For 6 crystals that contain selenium, I calculated the bulk modulus, Young's modulus and elastic constant C13 with N12 in VASP, and the results are in the table below.

| crystal | structure | bulk modulus (GPa) | Young's modulus (GPa) | C13 (GPa) |
|---|---|---|---|---|
| Ca2InAgSe4 | I-42m | 38.52 | 14 | 35 |
| Mg2InAgSe4 | I-42m | 47.55 | 42 | 41 |
| AlCd2AuSe4 | I-42m | 55.57 | 46 | 48 |
| LiAlCd2Se4 | I-42m | 43.09 | 46 | 37 |
| AlCd2AgSe4 | I-42m | 51.88 | 48 | 45 |
| LiGaSe2 | I-42d | 39.03 | 49 | 34 |

Broadly speaking, a crystal with a higher elastic constant C13 also has a higher bulk modulus, but the pattern is not strict. Ca2InAgSe4 doesn't follow this. Its elastic constant C13 is higher than that of LiGaSe2 (35 GPa against 34 GPa), yet its bulk modulus, 38.52 GPa, is lower than the 39.03 GPa of LiGaSe2.